## Crystals of the CsCl type: density of states near the Fermi level, volume per atom and Fermi velocity

In this section we look at 17 crystals of the CsCl type, whose density of states near the Fermi level, volume per atom and Fermi velocity were calculated with AM05 in Quantum ESPRESSO and are given in the table below.

```
crystal,DOS within 0.2 eV of the Fermi level (states/eV per atom),volume per atom (Å³),mean Fermi velocity (×10⁵ m/s)
LaMg,0.994,30.179,3.683
YMg,1.252,26.863,2.894
MgTl,0.382,23.782,13.026
YZn,1.129,21.892,2.970
NbRu,1.530,15.435,3.454
ZnAu,0.237,15.207,14.563
LiAg,0.295,15.106,10.167
TiRh,1.355,14.469,3.564
AlRu,0.774,13.158,5.696
AlRh,0.262,13.116,5.787
CoPt,1.678,12.992,2.331
TiCo,1.295,12.572,3.122
LiPt,0.335,12.250,10.561
AlNi,0.410,11.677,7.053
AlFe,1.075,11.450,3.225
VFe,1.400,11.363,2.672
FeCo,0.689,10.892,3.460
```

The volume per atom is largest for LaMg, where it reaches 30.179 Å³, and smallest for FeCo, where it comes to 10.892 Å³. Setting the volume per atom beside the Fermi velocity, we see no recognizable trend in the values of this table.